For 9 crystals that contain magnesium, the density and band gap were calculated with revPBE. The program used was VASP. The table below shows the results. The mean atomic mass follows from the chemical formula alone, so it is not a calculated result. With revPBE, calculated band gaps usually come out smaller than the measured values. A slightly too large volume is usual for revPBE, and it leads to a slightly too low density. Some of these crystals exist only on paper. Calculations like these do not show which of them can be made.

| crystal | structure | density (g/cm³) | band gap (eV) | mean atomic mass (u) |
|---|---|---|---|---|
| LiMg | CsCl type | 1.2 | 0.0 | 15.6 |
| Mg3VO4 | Pm-3m | 3.9 | 0.6 | 23.5 |
| Sr3MgNb2O9 | P-3m1 | 5.1 | 2.8 | 41.1 |
| Mg4TeS3 | Cm | 2.5 | 1.9 | 40.1 |
| Mg2MoBrN2 | P-6m2 | 4.8 | 0.0 | 42.1 |
| Ca2MgGe2Pb | P-4m2 | 4.2 | 0.0 | 76.2 |
| Ba3MgNb2O9 | P-3m1 | 5.9 | 2.8 | 51.1 |
| MgB2 | P6/mmm | 2.6 | 0.0 | 15.3 |
| Mg2MoN2Cl | P-6m2 | 4.2 | 0.0 | 34.7 |

The density and the mean atomic mass tend to rise together: a higher density usually goes with a higher mean atomic mass. Sr3MgNb2O9 and Ca2MgGe2Pb do not follow this tendency. Sr3MgNb2O9 has the higher density (5.1 g/cm³ against 4.2 g/cm³), but its mean atomic mass is lower (41.1 u against 76.2 u). Compare the two quantities that make up density. The mean atomic mass is larger for Ca2MgGe2Pb, which on its own would raise its density. The volume per atom, 29.811 Å³ for Ca2MgGe2Pb against 13.425 Å³ for Sr3MgNb2O9, is also larger, and this effect is stronger. That is why Ca2MgGe2Pb is the less dense of the two. Averaged over the 3 crystals that contain oxygen, the density is 5.0 g/cm³. Averaged over the rest, it is 3.2 g/cm³.